This table covers 9 crystals that contain tin. For each it gives elastic constant C33 and Debye temperature, as calculated with r2SCAN using the unnamed code.

```
crystal    structure  C33 (GPa)  elastic Debye temperature (K)
KSnSb         P6_3mc      33.31                          187.1
GeSn4Te5        R-3m      72.65                          238.2
SnPb2S3        P-3m1      85.81                          246.9
CuPdSn2        P-3m1     164.41                          249.3
MgSn2As2        R-3m      71.31                          264.2
ZnNiSn2        P-3m1     155.88                          279.6
ZnCdSn2O4     P4/mmm     185.78                          309.2
IrSn          P6/mmm     324.18                          315.4
SnO2        P4_2/mnm     437.58                          546.1
```

In general, the higher the elastic constant C33, the higher the Debye temperature. SnPb2S3 and MgSn2As2 go against this. The elastic constant C33 of SnPb2S3 is higher, 85.81 GPa against 71.31 GPa. Yet its Debye temperature is lower, 246.9 K against 264.2 K. The Debye temperature is highest for SnO2 (546.1 K) and lowest for KSnSb (187.1 K).